Calculated surface energy, mean nearest-neighbour distance and minimum direct gap for films with (0001) faces

The table below lists the surface energy, mean nearest-neighbour distance and minimum direct gap of 7 films with (0001) faces, all calculated with LDA in SIESTA.

| crystal | crystal structure | film | surface energy (J/m²) | mean nearest-neighbour distance (Å) | minimum direct gap (eV) |
|---|---|---|---|---|---|
| GeO2(0001) | P3_121 | 11.2 Å | 1.2 | 1.7550 | 2.8 |
| Si3N4(0001) | P6_3/m | 5.8 Å | 3.2 | 1.6593 | 2.3 |
| In2O3(0001) | R-3c | 4.9 Å | 1.5 | 2.0293 | 1.3 |
| Sb(0001) | R-3m | 3.7 Å | 0.4 | 2.9334 | 0.9 |
| Na3P(0001) | P6_3/mmc | 4.4 Å | 0.5 | 2.8146 | 0.7 |
| Rh2O3(0001) | R-3c | 9.3 Å | 1.9 | 1.9540 | 0.4 |
| Na3Bi(0001) | P6_3/mmc | 4.8 Å | 0.4 | 3.0322 | 0.3 |

Crystals with a larger minimum direct gap tend to have a smaller mean nearest-neighbour distance. An exception is Sb(0001): its minimum direct gap (0.9 eV) is larger than that of Rh2O3(0001) (0.4 eV), yet its mean nearest-neighbour distance, 2.9334 Å, is larger than that of Rh2O3(0001) (1.9540 Å). Of all entries, Na3Bi(0001) has the smallest minimum direct gap at 0.3 eV, whereas GeO2(0001) reaches 2.8 eV, the largest minimum direct gap listed.